Below are 8 silicon vacancies. For each, defect formation energy, maximum shift of a host atom and outward shift of the neighbours were calculated with PBEsol, using GPAW 26.7.0.

| crystal | crystal structure | defect | defect formation energy (eV) | max. shift of a host atom (Å) | mean outward shift of neighbours (Å) |
|---|---|---|---|---|---|
| NbSiP | P4/nmm | Si vacancy, cell of 23 atoms | 1.9 | 0.11 | -0.04 |
| ZrBeSi | Cmcm | Si vacancy, +0.75% biaxial strain in the (10-10) plane, cell of 23 atoms | 3.8 | 0.17 | -0.14 |
| Si3Ge5 | P3m1 | Si vacancy (site 3 of 3), cell of 31 atoms | 2.3 | 0.38 | -0.16 |
| SiC | I4/mmm | Si vacancy, +2% biaxial strain in the (001) plane, cell of 31 atoms | 2.5 | 0.11 | 0.10 |
| Si2Ge | P3m1 | Si vacancy (site 3 of 8), cell of 35 atoms | 2.5 | 0.40 | -0.37 |
| Si5Sn3 | Cmm2 | Si vacancy (site 3 of 3), cell of 31 atoms | 1.5 | 0.47 | -0.26 |
| Si5C | P3m1 | Si vacancy (site 2 of 5), cell of 23 atoms | 1.7 | 0.45 | -0.43 |
| Si5Ge2C | Pmm2 | Si vacancy (site 3 of 3), cell of 31 atoms | 2.3 | 0.50 | -0.24 |

Sorted by maximum shift of a host atom, the crystals show a mostly falling outward shift of the neighbours. A crystal with a larger maximum shift of a host atom usually has a smaller outward shift of the neighbours. The Si vacancy in Si5Ge2C and the Si vacancy in Si2Ge break the trend. The maximum shift of a host atom is larger for the Si vacancy in Si5Ge2C (0.50 Å) than for the Si vacancy in Si2Ge (0.40 Å). The outward shift of the neighbours is larger for the Si vacancy in Si5Ge2C (-0.24 Å) than for the Si vacancy in Si2Ge (-0.37 Å).